# Crystals with the hcp structure and their Fermi velocity and density

In this section I turn to 18 crystals with the hcp structure. Their Fermi velocity and density, as listed below, come from calculations with PBE that I carried out in Quantum ESPRESSO.

```
crystal  mean Fermi velocity (×10⁵ m/s)  density (g/cm³)
In                               13.426             6.90
Cd                               12.282             8.22
Sn                               12.278             7.10
Bi                               11.121            10.93
Sb                               10.730             7.36
Tl                               10.589            10.85
Cu                                9.537             8.89
Os                                7.734            22.16
Li                                7.675             0.57
Rb                                7.128             1.55
Ir                                5.265            21.96
W                                 5.066            18.50
Rh                                3.894            12.10
La                                3.186             6.11
Cr                                3.112             7.26
Mn                                3.077             8.51
Sr                                2.692             2.64
Sc                                2.313             3.04
```

The density ranges from 0.57 g/cm³ for Li to 22.16 g/cm³ for Os. I can see no clear relation between density and Fermi velocity in this table. The density hardly distinguishes Sb from Cr, being 7.36 g/cm³ and 7.26 g/cm³ respectively. Their Fermi velocity does: 10.730 ×10⁵ m/s for Sb, 3.112 ×10⁵ m/s for Cr.